The following table brings together 7 crystals with the wurtzite structure, with minimum optical phonon frequency, lattice parameter c and effective hole mass for each, as calculated with PBEsol in the program GPAW.

```
crystal  min. optical phonon at Γ (cm⁻¹)   c (Å)  hole mass (mₑ)
BN                                468.89  4.2019            0.69
BP                                209.48  5.2784            0.36
GaN                               132.88  5.2475            0.37
LiCl                               69.61  6.1941            1.31
ZnS                                69.04  6.2061            0.43
SiGe                               66.32  6.4633            0.17
AgCl                               14.36  6.6642            0.73
```

- The lattice parameter c and the minimum optical phonon frequency tend to pull in opposite directions: where the lattice parameter c is larger, the minimum optical phonon frequency is usually lower.
- The trend does not always hold. BP has a larger lattice parameter c than GaN (5.2784 Å against 5.2475 Å), yet its minimum optical phonon frequency is higher: 209.48 cm⁻¹ compared with 132.88 cm⁻¹.
- At one end of the range stands BN, whose minimum optical phonon frequency of 468.89 cm⁻¹ is the highest here. At the other end is AgCl, with 14.36 cm⁻¹.